We compute the work function, energy above the bulk and mean nearest-neighbour distance of 12 sheets that contain iron with rev-vdW-DF2, using VASP, and collect the results in the table.

| crystal | form | work function (eV) | energy above the bulk (J/m²) | mean nearest-neighbour distance (Å) |
|---|---|---|---|---|
| FeS | single layer | 5.0 | 0.39 | 2.1658 |
| FeBiSbTe4 | single layer | 4.6 | 0.35 | 2.9270 |
| FePS3 | 2 layers | 5.4 | 0.33 | 2.1300 |
| MnFeP2S6 | single layer | 5.3 | 0.32 | 2.1432 |
| FeBi2Se4 | single layer | 5.1 | 0.31 | 2.7650 |
| LiFeI4 | 2 layers | 5.9 | 0.26 | 2.7697 |
| FeBr2 | 2 layers | 5.4 | 0.25 | 2.6019 |
| FeNiCl4 | 2 layers | 5.9 | 0.25 | 2.4066 |
| TiFeCl6 | single layer | 6.0 | 0.24 | 2.3737 |
| FeClO | single layer | 6.6 | 0.23 | 2.0493 |
| MnFeCl4 | 2 layers | 5.8 | 0.22 | 2.4791 |
| CdFeCl4 | 2 layers | 5.7 | 0.22 | 2.5064 |

Crystals with a higher energy above the bulk mostly have a smaller work function. An exception is LiFeI4, whose energy above the bulk of 0.26 J/m² is higher than that of CdFeCl4 (0.22 J/m²), while its work function, 5.9 eV, is larger than that of CdFeCl4, 5.7 eV. For the 5 crystals that contain chlorine, the mean work function is 6.0 eV, while the remaining crystals average 5.2 eV. At 6.6 eV, the work function of FeClO exceeds that of every other crystal here, and at 4.6 eV, the work function of FeBiSbTe4 falls below all the rest.